For this table we took 7 crystals that contain hafnium and ran PBEsol+U calculations in SIESTA to get their density, mean nearest-neighbour distance and effective hole mass.

| crystal | structure | density (g/cm³) | mean nearest-neighbour distance (Å) | hole mass (mₑ) |
|---|---|---|---|---|
| Zr2HfTiSe8 | I-42m | 6.16 | 2.58 | 0.323 |
| HfNiBi2O6 | R3 | 9.52 | 2.11 | 1.206 |
| CaHfTiPbO6 | P-42_1m | 7.55 | 2.10 | 1.291 |
| HfTiPb2O6 | P4mm | 9.24 | 2.10 | 0.508 |
| HfTiPb2O6 | R3m | 9.31 | 2.10 | 0.536 |
| HfTiPb2O6 | Imm2 | 9.29 | 2.10 | 0.479 |
| HfSiO4 | Cmmm | 7.38 | 1.85 | 1.646 |

For density, the range ran from 6.16 g/cm³ for Zr2HfTiSe8 up to 9.52 g/cm³ for HfNiBi2O6. Here mean nearest-neighbour distance did not follow density in either direction in any clear way. We grouped together the 4 crystals that contain lead. Their density averaged 8.85 g/cm³, while the other crystals averaged 7.69 g/cm³.